## Calculated minimum optical phonon frequency, band gap, electronic permittivity and density of crystals that contain lutetium

The table below gives the minimum optical phonon frequency, band gap, electronic permittivity and density of 16 crystals that contain lutetium. All values come from PBEsol calculations carried out in the unnamed code.

| crystal | min. optical phonon at Γ (cm⁻¹) | band gap (eV) | electronic relative permittivity | density (g/cm³) |
|---|---|---|---|---|
| LuNbO4 (I4_1/a) | 100 | 3.720 | 5.0 | 7.85 |
| KLuS2 (R-3m) | 100 | 2.102 | 5.2 | 4.82 |
| LuVO4 (I4_1/amd) | 93 | 2.915 | 4.5 | 6.35 |
| LuHO2 (Pmn2_1) | 83 | 4.384 | 3.8 | 8.10 |
| Lu2Si2O7 (P2_1/m) | 82 | 4.891 | 3.4 | 6.40 |
| RbLuAsI (R3m) | 57 | 1.929 | 6.3 | 5.84 |
| Lu2O3 (C2/m) | 46 | 3.737 | 4.6 | 10.37 |
| LuTa3O9 (Pnma) | 42 | 2.774 | 5.6 | 9.68 |
| Lu3Si5N9O (Pbcm) | 28 | 2.668 | 5.1 | 6.46 |
| LuScF6 (P2/m) | -80 | 5.015 | 2.7 | 5.40 |
| LuYGa2O6 (Imm2) | -89 | 3.718 | 4.6 | 7.60 |
| LuYSc2O6 (Imm2) | -106 | 3.390 | 4.8 | 6.12 |
| LuYIn2O6 (Imm2) | -129 | 1.955 | 4.6 | 7.44 |
| LuGaO3 (R-3c) | -145 | 3.787 | 4.7 | 9.08 |
| LaLuAl2O6 (P4/mmm) | -185 | 3.192 | 4.8 | 7.52 |
| LuYAl2O6 (P4/mmm) | -265 | 2.903 | 4.7 | 6.98 |

For the electronic permittivity, RbLuAsI marks the upper end of the table at 6.3, and LuScF6 marks the lower end at 2.7. On the whole, the band gap falls as the electronic permittivity rises, although the trend admits exceptions. LuNbO4 and LuYIn2O6 depart from the trend. With an electronic permittivity of 5.0, LuNbO4 exceeds LuYIn2O6 (4.6), yet the band gap of LuNbO4, 3.720 eV, is larger than that of LuYIn2O6, 1.955 eV.

In the table, a negative frequency denotes an imaginary one, and an imaginary frequency indicates that the structure is not stable in this form.